The table below lists the bulk modulus, mean nearest-neighbour distance, Debye temperature and density of 9 crystals of three elements. All values were calculated with PET-MAD-S 1.6 using UPET.

```
crystal    structure  bulk modulus (GPa)  mean nearest-neighbour distance (Å)  elastic Debye temperature (K)  density (g/cm³)
TiTa5C6         C2/m              253.38                                 2.21                          508.9            12.95
ZrHf5C6         C2/m              214.61                                 2.32                          543.3            11.59
KNa3Au8         P3m1               70.54                                 2.94                          182.7            11.08
Hf3Nb5C8        Amm2              263.94                                 2.24                          627.1             9.79
MgHfZn4         Pmma               87.03                                 2.68                          323.8             8.01
Sn2Bi2Te5         Cm               28.63                                 3.02                          144.3             6.73
Ga2In3N5        Imm2              155.00                                 2.02                          456.4             6.68
GeSn4C3         Amm2               94.37                                 2.25                          330.7             6.41
RbZnBi        P4/nmm               19.01                                 3.14                          144.1             6.01
```

A tendency is seen for the Debye temperature to increase with the bulk modulus: crystals with a higher bulk modulus mostly show a higher Debye temperature. Comparison of TiTa5C6 with ZrHf5C6 shows a departure from this pattern. The bulk modulus of TiTa5C6 is higher (253.38 GPa compared with 214.61 GPa), whereas its Debye temperature is lower (508.9 K compared with 543.3 K).